Listed here are 17 crystals that contain nickel with their elastic constant C12, minimum optical phonon frequency and elastic constant C44. I obtained every value from HSE06 calculations run in the unnamed code.

```
crystal       structure  C12 (GPa)  min. optical phonon at Γ (cm⁻¹)  C44 (GPa)
GaNi5P           P4/mmm      163.4                           137.30     107.32
InNiAuSn           P3m1       85.7                            98.66      46.45
NiPt2Sn          P4/mmm      163.6                            85.82      82.95
Sr2NiCuSb2        P-6m2       60.0                            61.40      29.51
Al2NiRh         Heusler      203.7                           164.04     112.44
NiSi2          fluorite      142.4                           313.93      83.86
GaNi4Ge3          Im-3m      144.9                            61.53      21.29
NiPd2Sn          P4/mmm      135.1                           108.08      73.72
InNi3            I4/mmm      111.0                           154.58      92.58
InNiSn           I4/mmm       62.3                            65.37      42.18
Nb2Al3Ni       P6_3/mmc       72.4                           140.10     119.46
In2Ni            P4/mmm       42.4                            76.42      29.98
Zr3Al3NiCu2       P-62m       81.0                           144.13     111.02
Al3Ni2Ru         P4/mmm      142.7                           130.41     110.30
TiNi3        Cu3Au type      163.8                           185.65     125.69
CrNi4              I4/m      161.4                           185.53     141.77
Ta2Al3Ni       P6_3/mmc       80.9                           115.99     127.15
```

- NiSi2 has the highest minimum optical phonon frequency in the table, at 313.93 cm⁻¹, and Sr2NiCuSb2 the lowest, at 61.40 cm⁻¹.
- I see a general tendency for minimum optical phonon frequency and elastic constant C44 to increase together.
- NiSi2 goes against this. Its minimum optical phonon frequency is higher than that of Ta2Al3Ni (313.93 cm⁻¹ against 115.99 cm⁻¹), yet its elastic constant C44 is lower (83.86 GPa against 127.15 GPa).
- I find a mean minimum optical phonon frequency of 89.48 cm⁻¹ for the 4 crystals that contain tin and of 143.92 cm⁻¹ for the remainder.